# Computed values of electron affinity and band gap, films with (11-20) faces

Here you find 7 films with (11-20) faces, each with its electron affinity and band gap. These numbers come from PBEsol calculations run in GPAW.

```
crystal          crystal structure             film  electron affinity (eV)  band gap (eV)
Cs2SnF6(11-20)               P-3m1           12.6 Å                   2.747            5.2
BaMgC2O6(11-20)               R-3m            7.5 Å                   2.644            3.8
MgZnO2(11-20)                  R3m            8.1 Å                   3.625            1.9
Si3Sn(11-20)                   R3m  6.0 Å, H-capped                   3.415            1.4
AlBP2(11-20)                  P3m1            3.5 Å                   4.454            1.1
GaInAsN(11-20)                P3m1            5.6 Å                   4.662            0.5
MnHgTeSe(11-20)               P3m1            6.6 Å                   4.611            0.2
```

On the whole, a larger band gap tends to come with a smaller electron affinity. An exception: Cs2SnF6(11-20) has a band gap of 5.2 eV and BaMgC2O6(11-20) one of 3.8 eV, so the band gap of Cs2SnF6(11-20) is larger. Even so, the electron affinity of Cs2SnF6(11-20) (2.747 eV) is larger than that of BaMgC2O6(11-20) (2.644 eV). The largest electron affinity in the table belongs to GaInAsN(11-20), with 4.662 eV, and the smallest to BaMgC2O6(11-20), with 2.644 eV.